We computed the transverse speed of sound, longitudinal speed of sound and bulk modulus of 19 crystals of space group Amm2 at the PET-OMat-S level in UPET, and the table gathers the values. The mean atomic mass listed alongside is simply derived from each formula.

```
crystal        mean atomic mass (u)  transverse speed of sound (km/s)  longitudinal speed of sound (km/s)  bulk modulus (GPa)
NbVTe5                       111.69                             1.611                                 3.3               38.01
Cd4TeSe2S                     95.91                             1.652                                 3.5               43.38
Cd3CoS4                       65.55                             2.163                                 4.3               57.05
Sr2VSbO6                      44.39                             2.660                                 5.0               70.47
In12FeOs3                    125.27                             2.321                                 4.1               87.29
Co2CuAg3Sn2                   92.81                             1.484                                 3.5               89.27
Ni2CuAg3Sn2                   92.75                             1.687                                 3.8              100.57
Al2B2AsP3                     30.43                             4.748                                 8.1              106.08
ZrNbAg2                       99.97                             2.014                                 4.4              119.24
NiAgPdSn                      97.92                             1.510                                 3.9              121.26
Hf2NiCu                      119.80                             1.813                                 4.0              136.43
Ti2TaNiPd2Ge3                 85.12                             2.502                                 5.1              159.29
Fe7Ni2W                       69.21                             2.538                                 5.1              170.99
Al5CoNi2PtRu                  60.74                             3.006                                 5.8              171.57
TiPN3                         24.17                             4.882                                 9.4              176.65
Hf2Co4Si3Ge                   74.96                             3.152                                 5.7              179.57
Al5CoPt3Ru                    88.02                             2.381                                 5.0              182.02
Mn2FeCo3P3                    48.38                             3.472                                 6.5              190.90
Y2Re4SiGeC2                  104.74                             2.564                                 5.2              197.81
```

On the whole, the bulk modulus rises with the longitudinal speed of sound. Al2B2AsP3 and Al5CoPt3Ru run against this pattern. Al2B2AsP3 has the higher longitudinal speed of sound (8.1 km/s vs. 5.0 km/s), and still its bulk modulus, 106.08 GPa, is lower than the 182.02 GPa found for Al5CoPt3Ru. At the top end of the bulk modulus values sits Y2Re4SiGeC2 with 197.81 GPa. At the bottom end is NbVTe5 with 38.01 GPa.